# Mean nearest-neighbour distance and minimum direct gap calculated for crystals that contain tellurium

For 8 crystals that contain tellurium, the mean nearest-neighbour distance and minimum direct gap were calculated with r2SCAN using VASP, and the results are collected in the table. The mean atomic mass was derived from the formula of each crystal rather than calculated.

| crystal | structure | mean nearest-neighbour distance (Å) | minimum direct gap (eV) | mean atomic mass (u) |
|---|---|---|---|---|
| SnPb5TeSe5 | P3m1 | 3.076 | 0.55 | 139.76 |
| Ge2Bi2Te5 | Cm | 2.846 | 0.44 | 133.47 |
| ZnCdTe2 | I-42d | 2.699 | 1.42 | 108.25 |
| MgBeCd2Te4 | P3m1 | 2.683 | 1.74 | 96.07 |
| Mg4CdTe5 | R3m | 2.801 | 2.23 | 84.76 |
| Li2AlGaTe4 | Pc | 2.660 | 2.23 | 77.62 |
| WTeO6 | P6/mmm | 1.895 | 0.78 | 50.93 |
| Sr2MgTeO6 | Fm-3m | 2.103 | 3.39 | 42.31 |

A larger mean nearest-neighbour distance tended to go with a higher mean atomic mass in this set. The tendency did not hold for Mg4CdTe5 and ZnCdTe2. Although the mean nearest-neighbour distance of Mg4CdTe5 was larger (2.801 Å, compared with 2.699 Å), its mean atomic mass came out lower (84.76 u, compared with 108.25 u). The mean nearest-neighbour distance ranged from 1.895 Å for WTeO6 to 3.076 Å for SnPb5TeSe5, so these two crystals had the smallest and the largest mean nearest-neighbour distance in the set. With a mean nearest-neighbour distance of 2.846 Å for Ge2Bi2Te5 and 2.801 Å for Mg4CdTe5, the two crystals were close in mean nearest-neighbour distance, yet their mean atomic mass came out clearly apart, at 133.47 u and 84.76 u.